For 13 crystals of three elements, the mean nearest-neighbour distance, band gap, elastic constant C33 and formation energy were calculated with VASP at the rev-vdW-DF2 level. The results are given in the table.

```
crystal  structure  mean nearest-neighbour distance (Å)  band gap (eV)  C33 (GPa)  formation energy (eV/atom)
PtTeO         P3m1                               2.4267          0.000      120.3                      −0.335
Cd2TeSe     P4/mmm                               2.9463          0.000      101.6                      −0.349
MnH2O2       P-3m1                               1.2232          0.529       59.2                      −1.153
TaCrS4       P-6m2                               2.3897          0.000       56.0                      −0.959
ReTeS       P6_3mc                               2.5115          0.000       54.9                      −0.080
WMoS4        P-6m2                               2.4128          0.878       52.8                      −1.004
CrWSe4       P-6m2                               2.4886          0.319       48.2                      −0.512
ReWTe4       P-6m2                               2.7208          0.000       46.8                       0.090
AlSiSe        R-3m                               2.4205          1.125       45.4                      −0.510
HfPtS4        P3m1                               2.4703          0.682       34.4                      −1.094
HfSnS4        P3m1                               2.5665          1.047       33.5                      −1.117
AlInTe2      P-6m2                               2.7330          0.531       30.1                      −0.318
SnPbBr4       R-3m                               3.0354          2.082       18.2                      −1.072
```

The elastic constant C33 ranges from 18.2 GPa for SnPbBr4 to 120.3 GPa for PtTeO. Where the elastic constant C33 is higher, the band gap is mostly smaller.

A departure from this tendency is seen for MnH2O2 and ReWTe4. Although the elastic constant C33 of MnH2O2 (59.2 GPa) is higher than that of ReWTe4 (46.8 GPa), its band gap is larger, at 0.529 eV against 0.000 eV. For AlSiSe relative to AlInTe2, too, the tendency is not observed. With 45.4 GPa against 30.1 GPa, the elastic constant C33 of AlSiSe is higher, whereas its band gap of 1.125 eV is larger than the value of 0.531 eV found for AlInTe2. Averaged over the 5 crystals that contain tellurium, the elastic constant C33 is 70.7 GPa. For the remaining crystals, the average is 43.5 GPa.